### Crystals that contain nickel: calculated elastic constant C11, elastic constant C12, elastic constant C44 and minimum optical phonon frequency

The following table summarises elastic constant C11, elastic constant C12, elastic constant C44 and minimum optical phonon frequency for 10 crystals that contain nickel. The values were computed in UPET 0.3.1 at the PET-OMat-S level.

| crystal | C11 (GPa) | C12 (GPa) | C44 (GPa) | min. optical phonon at Γ (cm⁻¹) |
|---|---|---|---|---|
| Al4Ni3Cu (P4/mmm) | 270 | 46.40 | 113 | 110.1 |
| NbGaNi2 (P4/mmm) | 236 | 143.53 | 112 | 139.1 |
| VNi2 (I4/mmm) | 224 | 224.94 | 91 | 204.9 |
| TiZn2Ni2Au (P4mm) | 138 | 140.24 | 72 | 66.6 |
| InNiCu2 (F-43m) | 126 | 128.68 | 65 | 140.3 |
| Li2Al4NiPt (R-3m) | 220 | 69.72 | 55 | 99.4 |
| TiTaAl3Ni3 (R3m) | 221 | 126.03 | 46 | 81.7 |
| CoNi4Si10 (R-3m) | 211 | 115.69 | 41 | 56.5 |
| AlNi4CuSe8 (F-43m) | 108 | 66.13 | 35 | 89.5 |
| CoNiSn (P3m1) | 237 | 142.80 | 15 | 58.1 |

Of the crystals listed, VNi2 has the highest minimum optical phonon frequency, at 204.9 cm⁻¹, and CoNi4Si10 the lowest, at 56.5 cm⁻¹. Crystals with a higher minimum optical phonon frequency tend to have a higher elastic constant C44 as well, though not without exceptions. One departure from this is found for VNi2 compared with Al4Ni3Cu. The minimum optical phonon frequency is higher for VNi2 (204.9 cm⁻¹ against 110.1 cm⁻¹), but the elastic constant C44 is lower (91 GPa against 113 GPa). The tendency is also broken by Li2Al4NiPt and TiZn2Ni2Au: the minimum optical phonon frequency is higher for Li2Al4NiPt (99.4 cm⁻¹) than for TiZn2Ni2Au (66.6 cm⁻¹), yet the elastic constant C44 of Li2Al4NiPt, 55 GPa, is lower than the 72 GPa found for TiZn2Ni2Au. Nearly equal values of the minimum optical phonon frequency are found for NbGaNi2 and InNiCu2 (139.1 cm⁻¹, 140.3 cm⁻¹), but the elastic constant C44 is clearly different (112 GPa against 65 GPa).